The following density and volume per atom of 11 crystals of two elements were calculated with MACE 0.3.16 at the MACE-MPA-0 level. Values of mean atomic mass come from the chemical formula rather than from the calculations.

```
crystal     structure  density (g/cm³)  mean atomic mass (u)  volume per atom (Å³)
Mn2Sb          P4/nmm              7.7                  77.2                16.666
Ta2N3            Pnma             13.4                  80.8                10.015
SiGe               Cm              3.8                  50.4                21.740
TiO2           P3_121              2.2                  26.6                19.723
ZnAs             Pbca              5.7                  70.2                20.400
Rb2O     antifluorite              3.9                  62.3                26.498
MgTe           P6_422              4.2                  76.0                30.163
ZrZn        CsCl type              7.0                  78.3                18.552
Mg4Ni3           C2/m              4.0                  39.0                16.343
TiW7            Im-3m             17.3                 166.8                16.014
Ir2Se3           Pbcn             10.8                 124.3                19.145
```

Crystals with a higher density mostly have a smaller volume per atom, though not without exception. MgTe and TiO2 go against this tendency: MgTe has the higher density (4.2 g/cm³ against 2.2 g/cm³), yet its volume per atom is larger (30.163 Å³ against 19.723 Å³). MgTe is denser than TiO2 although it has the larger volume per atom. Its atoms are heavier on average, 76.0 u against 26.6 u, and since density is mean atomic mass divided by volume per atom, this accounts for the difference. Ir2Se3 is also an exception: its density of 10.8 g/cm³ is higher than the 4.0 g/cm³ of Mg4Ni3, yet its volume per atom of 19.145 Å³ is larger than that of Mg4Ni3 (16.343 Å³). Despite its larger volume per atom, Ir2Se3 has the higher density. The reason is the mean atomic mass: 124.3 u for Ir2Se3 against 39.0 u for Mg4Ni3. Density is that mass divided by the volume per atom. MgTe has the largest volume per atom in the table (30.163 Å³), and Ta2N3 has the smallest volume per atom (10.015 Å³).